For 6 crystals of space group P4/mmm, the table gives the minimum optical phonon frequency and effective electron mass as calculated with PBE+D3(BJ) in GPAW. We obtain the mean atomic mass from the formula alone, not from the calculations.

```
crystal     min. optical phonon at Γ (cm⁻¹)  mean atomic mass (u)  electron mass (mₑ)
Na2CaH2Cl2                             −334                 22.71                0.62
K2CaH2Br2                                39                 40.01                0.83
Rb2CaH2Cl2                               42                 40.56                0.89
Na3HI2                                 −144                 53.96                0.63
Cs2CaH2Cl2                               36                 54.12                1.10
Rb3HI2                                  −57                 85.20                0.46
```

Of all entries, Rb2CaH2Cl2 shows the highest minimum optical phonon frequency (42 cm⁻¹), while Na2CaH2Cl2 shows the lowest minimum optical phonon frequency (−334 cm⁻¹). Where the effective electron mass is larger, the minimum optical phonon frequency tends to be higher too. The tendency fails for Na2CaH2Cl2 against Rb3HI2: the effective electron mass of Na2CaH2Cl2 is larger (0.62 mₑ versus 0.46 mₑ), and still its minimum optical phonon frequency is lower (−334 cm⁻¹ versus −57 cm⁻¹). Na2CaH2Cl2 and Na3HI2 have nearly the same effective electron mass, 0.62 mₑ and 0.63 mₑ, yet their minimum optical phonon frequency differs clearly: −334 cm⁻¹ against −144 cm⁻¹.

A negative value in this phonon table stands for an imaginary frequency, and an imaginary frequency means the structure is not stable in this form.